**Table of electron affinity, band gap and ionisation energy: films that contain aluminium**

Below are the electron affinity, band gap and ionisation energy for 9 films that contain aluminium. All values are my own calculations, done with SCAN in VASP 6.6.1. The structures were relaxed beforehand with r2SCAN, not with the method used here.

| crystal | crystal structure | film | electron affinity (eV) | band gap (eV) | ionisation energy (eV) |
|---|---|---|---|---|---|
| Al2SiGeO7(010) | Cm | 7.8 Å | 4.2 | 3.53 | 7.7 |
| Al2O3(11-20) | R3m | 6.0 Å | 2.2 | 4.75 | 6.9 |
| Al2Se3(010) | Cc | 6.7 Å | 3.6 | 2.54 | 6.1 |
| AlP(110) | zinc blende | 13.5 Å | 4.6 | 1.42 | 6.0 |
| Al4GaAsP4(11-20) | R3m | 5.8 Å | 5.1 | 0.66 | 5.7 |
| AlGa2As2P(010) | Cm | 4.0 Å | 3.7 | 2.05 | 5.7 |
| Al6SbAs3P2(010) | Cm | 12.1 Å | 3.8 | 1.70 | 5.5 |
| GaAlAs2(100) | Pmn2_1 | 8.0 Å | 4.1 | 1.35 | 5.4 |
| AlSb(110) | zinc blende | 13.2 Å | 4.2 | 0.89 | 5.0 |

I get the largest electron affinity for Al4GaAsP4(11-20), at 5.1 eV, and the smallest electron affinity for Al2O3(11-20), at 2.2 eV. On the whole, the band gap is smaller where the electron affinity is larger. An exception is Al2SiGeO7(010): its electron affinity is larger than that of Al6SbAs3P2(010) (4.2 eV against 3.8 eV), yet its band gap is larger (3.53 eV against 1.70 eV).